# Films with (11-20) faces: calculated band gap, electron affinity and ionisation energy

Below we give the band gap, electron affinity and ionisation energy for 13 films with (11-20) faces, as calculated with RPBE in GPAW. The geometries stem from an earlier relaxation at the PBE level.

```
crystal          crystal structure                    film  band gap (eV)  electron affinity (eV)  ionisation energy (eV)
Si2GeC(11-20)                 P3m1                   8.7 Å          0.163                     4.2                     4.4
GaInN2(11-20)                    –  7 Å, Ga at the surface          0.850                     4.7                     5.5
LaLu2YO6(11-20)                  –   8 Å, Y at the surface          2.452                     1.7                     4.2
InCuTe2(11-20)                P3m1                   6.6 Å          0.510                     4.2                     4.7
Ge(11-20)                 P6_3/mmc         4.1 Å, H-capped          2.845                     2.4                     5.2
RbAsF6(11-20)                  R-3                   3.9 Å          5.431                     3.6                     9.0
Pb2SeS(11-20)                 R-3m                   8.6 Å          1.365                     3.3                     4.7
Ga2AsN(11-20)                 P3m1                   3.6 Å          2.078                     3.1                     5.2
TiSiC2(11-20)                 P3m1                   8.1 Å          1.011                     3.2                     4.2
Zn2SeS(11-20)                 P3m1                   3.9 Å          2.959                     3.1                     6.1
MgCd2Te3(11-20)               P3m1                   7.0 Å          1.855                     3.5                     5.3
InN(11-20)                       –  7 Å, In at the surface          0.600                     4.6                     5.2
Pb2TeSe(11-20)                R-3m                   4.5 Å          1.413                     3.1                     4.5
```

A larger electron affinity mostly goes with a smaller band gap in this set. RbAsF6(11-20) and Pb2TeSe(11-20) illustrate a departure: the electron affinity is 3.6 eV for RbAsF6(11-20) and 3.1 eV for Pb2TeSe(11-20), but the band gap of RbAsF6(11-20) (5.431 eV) is larger than that of Pb2TeSe(11-20) (1.413 eV). With 5.431 eV, RbAsF6(11-20) reaches the largest band gap of the set. Si2GeC(11-20) marks the other end with 0.163 eV. The 3 crystals that contain indium have a mean band gap of 0.653 eV, and the remaining ones a mean band gap of 2.157 eV.